## Calculated transverse speed of sound and bulk modulus for crystals of space group C2/m

Below you'll find the transverse speed of sound and bulk modulus of 11 crystals of space group C2/m. Everything was calculated in UPET at the PET-OMat-S level.

| crystal | transverse speed of sound (km/s) | bulk modulus (GPa) |
|---|---|---|
| TaNbC2 | 3.985 | 300.3 |
| TiNb4CN4 | 4.164 | 265.0 |
| Ti3WO8 | 3.836 | 210.4 |
| Al3Rh2Ir | 3.102 | 201.4 |
| Sc4AlN5 | 5.857 | 199.2 |
| CoCu2 | 2.632 | 156.5 |
| Fe5Ni | 2.861 | 152.2 |
| AlNi2Cu3O6 | 3.139 | 139.9 |
| Fe2Ni4Pt3 | 2.451 | 124.0 |
| Ta3NbSe8 | 2.620 | 64.6 |
| Pb4TeSeS2 | 1.687 | 47.1 |

Of all the crystals listed, TaNbC2 comes out with the highest bulk modulus, 300.3 GPa, while Pb4TeSeS2 has the lowest, 47.1 GPa. In most cases, a crystal with a higher bulk modulus also has a higher transverse speed of sound. One exception is TaNbC2 against Sc4AlN5: TaNbC2 has the higher bulk modulus (300.3 GPa versus 199.2 GPa), but its transverse speed of sound is lower, 3.985 km/s versus 5.857 km/s. Al3Rh2Ir and Sc4AlN5 have nearly the same bulk modulus, 201.4 GPa and 199.2 GPa, but their transverse speed of sound differs clearly: 3.102 km/s against 5.857 km/s.